The table lists the volume per atom and formation energy of 14 crystals that contain mercury, calculated with PBE in Quantum ESPRESSO.

| crystal | structure | volume per atom (Å³) | formation energy (eV/atom) |
|---|---|---|---|
| LiCuHgI4 | P222 | 36.445 | -0.64 |
| Cd4Hg3Te6Se | R3m | 35.728 | -0.33 |
| Mg5HgTe4Se2 | P3m1 | 32.230 | -0.85 |
| HgCdSe2 | P3m1 | 30.332 | -0.42 |
| Hg2PCl | R3m | 30.110 | -0.15 |
| CdHgPCl | P3m1 | 29.610 | -0.26 |
| HgPb2Se3 | P-3m1 | 28.055 | -0.16 |
| HgPtPb4 | I422 | 27.015 | -0.04 |
| NiHgAsBr | P3m1 | 23.944 | -0.16 |
| Hg4CBr4 | I4/mmm | 23.454 | 0.29 |
| Al5Hg | P2/m | 17.999 | 0.10 |
| Ti2HgN2 | P4mm | 17.157 | -0.84 |
| Hg2Pt2O7 | Fd-3m | 12.422 | -0.41 |
| Mg2HgO3 | Immm | 11.671 | -1.71 |

Sorting the crystals by formation energy does not produce any clear ordering in volume per atom. Mg5HgTe4Se2 (-0.85 eV/atom) and Ti2HgN2 (-0.84 eV/atom) are nearly matched in formation energy. Their volume per atom, by contrast, is 32.230 Å³ and 17.157 Å³, respectively.

PBE typically overestimates volumes slightly relative to measurement and correspondingly underestimates densities.